### Crystals that contain manganese: longitudinal speed of sound and shear modulus

Here are 9 crystals that contain manganese with their longitudinal speed of sound and shear modulus. The values were calculated with MEAM, using LAMMPS.

| crystal | structure | longitudinal speed of sound (km/s) | shear modulus (GPa) |
|---|---|---|---|
| MnFeCo2Ni4 | C2/m | 5.95 | 80.53 |
| MnFe4Co6Ni5 | Fmmm | 6.01 | 80.42 |
| MnFe3 | P2/m | 5.85 | 80.10 |
| Mn3Co2Ni7 | P2/m | 5.72 | 73.63 |
| Mn2FeNi5 | Pmmm | 5.62 | 68.63 |
| Mn2Fe3Co3 | Pmmm | 5.72 | 62.16 |
| MnFeCo2 | P4/mmm | 5.71 | 56.64 |
| MnFeCo2 | Imm2 | 5.63 | 52.36 |
| MnFe2Ni3 | P2/m | 5.22 | 38.69 |

On the whole, the shear modulus goes up with the longitudinal speed of sound: where the longitudinal speed of sound is higher, the shear modulus is mostly higher too. Compare MnFeCo2 (P4/mmm) with Mn2FeNi5: the longitudinal speed of sound is 5.71 km/s for MnFeCo2 (P4/mmm) and 5.62 km/s for Mn2FeNi5, so MnFeCo2 (P4/mmm) has the higher longitudinal speed of sound. Even so, its shear modulus of 56.64 GPa is lower than the 68.63 GPa of Mn2FeNi5. The shear modulus is highest for MnFeCo2Ni4 (80.53 GPa) and lowest for MnFe2Ni3 (38.69 GPa). Mn3Co2Ni7 and MnFeCo2 (P4/mmm) have nearly the same longitudinal speed of sound (5.72 km/s and 5.71 km/s), but their shear modulus differs clearly: 73.63 GPa against 56.64 GPa.